### Crystals of four elements: mean nearest-neighbour distance and basal-plane product of resistivity and mean free path

For 7 crystals of four elements, the table reports the mean nearest-neighbour distance and basal-plane product of resistivity and mean free path, computed at the PBEsol level in the unnamed plane-wave code.

```
crystal          mean nearest-neighbour distance (Å)  basal-plane product of resistivity and mean free path (×10⁻¹⁶ Ω m²)
Nb2VCN2 (I4mm)                                  2.09                                                                 4.73
Ti2NbCN2 (P3m1)                                 2.12                                                                 8.13
RuMoSiC (P3m1)                                  2.22                                                                 8.27
AlCuAgIr (P3m1)                                 2.56                                                                 8.84
TiIrRuGe (P4mm)                                 2.62                                                                 9.03
HfTiPC (P4/mmm)                                 2.34                                                                13.10
ZrTaCN (P3m1)                                   2.25                                                                24.97
```

Of the crystals listed, TiIrRuGe has the largest mean nearest-neighbour distance (2.62 Å) and Nb2VCN2 the smallest (2.09 Å). In general, a larger mean nearest-neighbour distance is accompanied by a larger basal-plane product of resistivity and mean free path, with some exceptions. One case that departs from this is AlCuAgIr, whose mean nearest-neighbour distance of 2.56 Å exceeds the 2.25 Å of ZrTaCN, while its basal-plane product of resistivity and mean free path of 8.84 ×10⁻¹⁶ Ω m² is smaller than the 24.97 ×10⁻¹⁶ Ω m² of ZrTaCN.